The table below holds the Drude plasma energy, lattice parameter a and density of 7 crystals of space group F-43m, obtained from PBE calculations performed in Quantum ESPRESSO 7.5. The column of mean atomic mass is derived from the formula alone.

\begin{tabular}{lrrrr}
\hline
crystal & mean atomic mass (u) & Drude plasma energy (eV) & a (Å) & density (g/cm³) \\
\hline
Li2InAg & 59.1 & 7.3 & 6.5716 & 5.5 \\
Li2AgSn & 60.1 & 6.4 & 6.5977 & 5.6 \\
Li2AgPb & 82.2 & 6.1 & 6.7388 & 7.1 \\
AlNiAgRu & 73.7 & 4.2 & 6.0942 & 8.6 \\
TiTaAlMo & 87.9 & 1.8 & 6.4111 & 8.9 \\
TiAlWMo & 88.7 & 3.5 & 6.3141 & 9.4 \\
AlAgRhRu & 84.7 & 4.2 & 6.1873 & 9.5 \\
\hline
\end{tabular}

Among these crystals, the Drude plasma energy of Li2InAg is highest, at 7.3 eV. That of TiTaAlMo is lowest, at 1.8 eV. A higher Drude plasma energy mostly goes with a lower mean atomic mass. The trend does not hold for Li2AgPb and AlNiAgRu. Although the Drude plasma energy of Li2AgPb is higher (6.1 eV versus 4.2 eV), its mean atomic mass, 82.2 u, is higher than that of AlNiAgRu, 73.7 u. For the 3 crystals that contain lithium, the Drude plasma energy averages 6.6 eV, compared with 3.4 eV for the rest.

Calculated densities are expected to be slightly low, since PBE typically overestimates volumes a little.